## Calculated distance to the site's neighbours and change in volume per atom of point defects in crystals that contain silicon

Here we have 9 point defects in crystals that contain silicon. For each one, the distance to the site's neighbours and change in volume per atom were calculated with PBEsol in GPAW 26.7.0.

```
crystal    crystal structure                                            defect  mean distance to neighbours (Å)  change in volume (%)
SiO2                P4_32_12                                           12.5% B                           1.4562                 −5.97
Si3Ge5Sn2               Imm2                                             20% P                           2.3199                 −3.46
SiGe                    Pmna      25% P, −3% biaxial strain in the (001) plane                           2.3574                 −1.93
FeSi                   P2_13                                           6.25% P                           2.5367                 −0.20
SiGe2C                  P3m1                        Al-doped, cell of 36 atoms                           1.9563                 −0.11
SiC                   Cmc2_1  6.25% N, −1% biaxial strain in the (10-10) plane                           1.9096                  0.04
W2MoSi6                 C222                        Ga-doped, cell of 36 atoms                           2.6407                  0.50
Si9Ge                    R3m                        Bi-doped, cell of 40 atoms                           2.6229                  1.33
LaRhSi3                 I4mm                                          16.7% Ga                           2.6423                  1.81
```

LaRhSi3 with 16.7% Ga has the largest change in volume per atom here, 1.81 %. SiO2 with 12.5% B has the smallest, −5.97 %. Put the change in volume per atom next to the distance to the site's neighbours. Where the change in volume per atom is larger, the distance to the site's neighbours is mostly larger as well. SiC with 6.25% N and SiGe with 25% P break the pattern. The change in volume per atom of SiC with 6.25% N is larger: 0.04 % against −1.93 %. But its distance to the site's neighbours is smaller: 1.9096 Å against 2.3574 Å.